Calculated elastic constant C33 and bulk modulus for crystals of space group I4/mmm that contain bismuth

Below, the elastic constant C33 and bulk modulus are listed for 9 crystals of space group I4/mmm that contain bismuth. These values were obtained from calculations with MACE-MPA-0 in MACE 0.3.16.

```
crystal	C33 (GPa)	bulk modulus (GPa)
YMnBi2	80	56.93
NaYBi	78	35.44
BaLaBi	53	26.33
AgPt2BiO4	412	153.95
NaLaBi	53	23.99
Bi2SeO2	130	88.29
Mg4Bi2O	83	41.89
Ba3Bi2O6	110	67.40
CsLaBi	31	17.56
```

The bulk modulus ranges from 17.56 GPa for CsLaBi to 153.95 GPa for AgPt2BiO4. A tendency can be seen for the elastic constant C33 to be higher where the bulk modulus is higher.

Against this tendency, YMnBi2 has a higher bulk modulus than Mg4Bi2O (56.93 GPa against 41.89 GPa) and still a lower elastic constant C33 (80 GPa against 83 GPa). The 4 crystals that contain oxygen have a mean bulk modulus of 87.88 GPa, and the others one of 32.05 GPa.